## Sheets that contain selenium compared by mean nearest-neighbour distance, effective electron mass, layer spacing and energy above the bulk

This covers 6 sheets that contain selenium. The mean nearest-neighbour distance, effective electron mass, layer spacing and energy above the bulk in the table were all obtained from PBE+D3(BJ) calculations in GPAW 26.7.0.

| crystal | form | mean nearest-neighbour distance (Å) | electron mass (mₑ) | layer spacing (Å) | energy above the bulk (J/m²) |
|---|---|---|---|---|---|
| BiSbTeSe2 | 2 layers | 2.90 | 0.1 | 9.64 | 0.4 |
| AgSbP2Se6 | 2 layers | 2.33 | 0.2 | 6.62 | 0.3 |
| In3Se2S | 2 layers | 2.59 | 0.2 | 8.25 | 0.3 |
| Ga4SeS3 | 2 layers | 2.38 | 0.2 | 7.80 | 0.3 |
| In2SeS | 4 layers | 2.59 | 0.2 | 8.18 | 0.3 |
| ScSb3Te4Se2 | 2 layers | 2.83 | 0.2 | 9.89 | 0.5 |

There is a general tendency for the layer spacing to be larger where the mean nearest-neighbour distance is larger, with some exceptions. BiSbTeSe2 doesn't fit that tendency. Its mean nearest-neighbour distance is larger than that of ScSb3Te4Se2 (2.90 Å against 2.83 Å), yet its layer spacing is smaller (9.64 Å against 9.89 Å). The largest mean nearest-neighbour distance here belongs to BiSbTeSe2, at 2.90 Å. The smallest mean nearest-neighbour distance belongs to AgSbP2Se6, at 2.33 Å.